**Crystals that contain copper, calculated density and mean nearest-neighbour distance**

For 8 crystals that contain copper, the density and mean nearest-neighbour distance were calculated with r2SCAN, using VASP 6.6.1. The values are given in the table below.

| crystal | density (g/cm³) | mean nearest-neighbour distance (Å) |
|---|---|---|
| ScCuSe2 (R-3m) | 4.4 | 2.36 |
| CuGeP2 (R3m) | 4.4 | 2.27 |
| Cu2ZnSnSe4 (Pmm2) | 5.6 | 2.43 |
| CuAg2AsSe4 (I-4) | 5.7 | 2.45 |
| Al2NiCuRu2 (P4mm) | 8.3 | 2.53 |
| CuPd2Sn (P-6m2) | 9.1 | 2.62 |
| In4CoCu7 (P-3m1) | 9.2 | 2.62 |
| Cu3Pd (P4/mmm) | 9.9 | 2.59 |

Taken together, the 3 crystals that contain selenium give a mean density of 5.2 g/cm³, the remaining ones a mean of 8.2 g/cm³. As a rule, the crystals with the larger mean nearest-neighbour distance are also those with the higher density. This does not hold for CuPd2Sn and Cu3Pd. The mean nearest-neighbour distance of CuPd2Sn is larger (2.62 Å against 2.59 Å), but its density is lower (9.1 g/cm³ against 9.9 g/cm³).